The values below are calculated with MS2 in VASP and cover the band gaps of 8 crystals of space group R3m. A relaxation with PBEsol provides the crystal structures used here. Only the mean atomic mass derives from the formula itself, not from the calculations.

| crystal | band gap (eV) | mean atomic mass (u) |
|---|---|---|
| Mg4TeSeS2 | 1.9 | 46 |
| Mg2Zn3O5 | 1.3 | 32 |
| GeSiC2 | 0.6 | 31 |
| Au4PbP10 | 0.2 | 87 |
| HfTaC | 0.0 | 124 |
| HfWCN | 0.0 | 97 |
| TiTaC | 0.0 | 80 |
| ZrTaC | 0.0 | 95 |

In most cases, the crystal with the larger band gap has the lower mean atomic mass. Mg4TeSeS2 departs from this trend: its band gap is larger than that of GeSiC2 (1.9 eV against 0.6 eV), yet its mean atomic mass is higher (46 u against 31 u). The mean band gap is 0.1 eV among the 5 crystals that contain carbon and 1.1 eV among the others.